### Point defects in crystals that contain molybdenum compared by outward shift of the neighbours, maximum shift of a host atom and defect formation energy

For 16 point defects in crystals that contain molybdenum we give the outward shift of the neighbours, maximum shift of a host atom and defect formation energy. All values were computed with PET-OMAD-S using UPET 0.3.1.

<table>
<tr><th>crystal</th><th>crystal structure</th><th>defect</th><th>mean outward shift of neighbours (Å)</th><th>max. shift of a host atom (Å)</th><th>defect formation energy (eV)</th></tr>
<tr><td>W4MoN5</td><td>P-6m2</td><td>Mo vacancy, cell of 39 atoms</td><td>0.005</td><td>0.137</td><td>-1.40</td></tr>
<tr><td>PtMo</td><td>WC type</td><td>Pt-on-Mo antisite, −1% biaxial strain in the (0001) plane, cell of 36 atoms</td><td>0.009</td><td>0.030</td><td>-0.56</td></tr>
<tr><td>TaMoN2</td><td>P-6</td><td>Mo vacancy (site 2 of 3), cell of 35 atoms</td><td>0.063</td><td>0.119</td><td>0.37</td></tr>
<tr><td>Al5CuWMo</td><td>P4/mmm</td><td>Cu-on-Mo antisite, cell of 32 atoms</td><td>-0.020</td><td>0.092</td><td>0.78</td></tr>
<tr><td>WMoO6</td><td>P4mm</td><td>Mo-on-W antisite, cell of 32 atoms</td><td>-0.007</td><td>0.018</td><td>0.91</td></tr>
<tr><td>CrMoN2</td><td>P3m1</td><td>N vacancy (site 1 of 4), cell of 31 atoms</td><td>0.012</td><td>0.161</td><td>1.66</td></tr>
<tr><td>W3Mo5N8</td><td>Cm</td><td>N vacancy (site 6 of 6), cell of 31 atoms</td><td>-0.030</td><td>0.137</td><td>2.19</td></tr>
<tr><td>Mo3Si</td><td>Pm-3n</td><td>Mo-on-Si antisite, cell of 32 atoms</td><td>0.032</td><td>0.033</td><td>2.62</td></tr>
<tr><td>Mo5Te2Se8</td><td>–</td><td>Se vacancy (site 7 of 8), sheet, cell of 29 atoms</td><td>0.028</td><td>0.125</td><td>2.86</td></tr>
<tr><td>HfMoN2</td><td>P-6m2</td><td>Mo-on-Hf antisite, cell of 32 atoms</td><td>-0.046</td><td>0.198</td><td>3.01</td></tr>
<tr><td>TiMo6</td><td>C2/m</td><td>Mo vacancy (next to 8 Mo), cell of 27 atoms</td><td>-0.024</td><td>0.039</td><td>3.10</td></tr>
<tr><td>Re3MoTe4S4</td><td>R3m</td><td>Mo-on-Te antisite (next to 3 Re), cell of 48 atoms</td><td>0.030</td><td>0.069</td><td>3.28</td></tr>
<tr><td>Nb3Mo13</td><td>Pm-3m</td><td>Nb vacancy, cell of 31 atoms</td><td>-0.043</td><td>0.043</td><td>3.35</td></tr>
<tr><td>W7Mo</td><td>C2/m</td><td>Mo vacancy, cell of 31 atoms</td><td>-0.029</td><td>0.032</td><td>3.44</td></tr>
<tr><td>AlGaMo6</td><td>Pm-3</td><td>Ga vacancy, cell of 31 atoms</td><td>-0.035</td><td>0.035</td><td>3.93</td></tr>
<tr><td>TiMoN2</td><td>Pmm2</td><td>Ti vacancy, cell of 31 atoms</td><td>0.092</td><td>0.127</td><td>4.23</td></tr>
</table>

No consistent trend connects the maximum shift of a host atom with the defect formation energy in the table. We treat the defects as neutral. Their energies refer to exchange of atoms with the pure elements.